Calculated ionisation energy and minimum direct gap of films that contain aluminium

The table lists the ionisation energy and minimum direct gap of 11 films that contain aluminium, calculated with PBE+D3(BJ) in CP2K 2026.2. The calculations used structures previously relaxed with PBEsol.

| crystal | crystal structure | film | ionisation energy (eV) | minimum direct gap (eV) |
|---|---|---|---|---|
| NaAlSi(100) | P4/nmm | 4.1 Å | 3.389 | 0.412 |
| AlInB2Sb4(010) | Cm | 8.1 Å | 4.653 | 0.471 |
| Al2In3Sb4As(11-20) | R3m | 8.9 Å | 4.713 | 1.135 |
| Al2Ga2SbAs3(11-20) | R3m | 10.2 Å | 4.891 | 0.964 |
| AlGaInAs3(11-20) | P3m1 | 6.2 Å | 4.967 | 0.611 |
| AlGaInP3(010) | Imm2 | 9.9 Å | 5.334 | 1.410 |
| AlGaB2N4(010) | Cm | 5.7 Å | 5.423 | 2.543 |
| AlGa4P5(100) | I-4m2 | 5.8 Å | 5.438 | 0.701 |
| Al2InP3(010) | Imm2 | 11.9 Å | 5.607 | 1.733 |
| Al4InP5(11-20) | R3m | 3.9 Å | 6.176 | 2.289 |
| AlInO3(100) | C2/m | 12.6 Å | 6.715 | 2.603 |

- The minimum direct gap ranges from 0.412 eV for NaAlSi(100) to 2.603 eV for AlInO3(100).
- Crystals with a larger minimum direct gap tend to have a higher ionisation energy.
- The tendency does not hold for Al2In3Sb4As(11-20) and AlGaInAs3(11-20). Although Al2In3Sb4As(11-20) has the larger minimum direct gap, 1.135 eV compared with 0.611 eV, its ionisation energy of 4.713 eV is lower than the 4.967 eV of AlGaInAs3(11-20).